## Computed formation energy, volume per atom and maximum atomic spin moment for a set of crystals of space group C2/m

We calculated the formation energy, volume per atom and maximum atomic spin moment of 8 crystals of space group C2/m with PBE+U in VASP. The results are collected in the table below. The column with the mean atomic mass was not calculated. It is obtained from the formula of each crystal.

```
crystal     mean atomic mass (u)  formation energy (eV/atom)  volume per atom (Å³)  max. spin moment of an atom (μB)
EuGd2F8                     56.2                       -4.32                 14.35                               6.8
YV4Mn3O12                   32.5                       -2.51                 10.83                               4.6
Ba2FeAs2O8                  46.8                       -2.39                 18.19                               3.8
BaCr2O5                     40.2                       -2.35                 12.78                               2.9
Li3Mn2FeO6                  23.5                       -2.08                  9.43                               4.2
Cs2K2Fe3O6                  46.7                       -1.60                 21.01                               3.7
VCd3Fe3O8                   45.6                       -1.60                 12.57                               3.7
CsCo2O3                     49.8                       -1.31                 18.10                               2.7
```

The volume per atom is largest for Cs2K2Fe3O6, at 21.01 Å³, and smallest for Li3Mn2FeO6, at 9.43 Å³. Crystals with a larger volume per atom mostly have a higher mean atomic mass as well. This is a tendency, not a strict rule. Cs2K2Fe3O6 and EuGd2F8 do not follow this tendency. Cs2K2Fe3O6 has the larger volume per atom (21.01 Å³ against 14.35 Å³), but its mean atomic mass is lower (46.7 u against 56.2 u).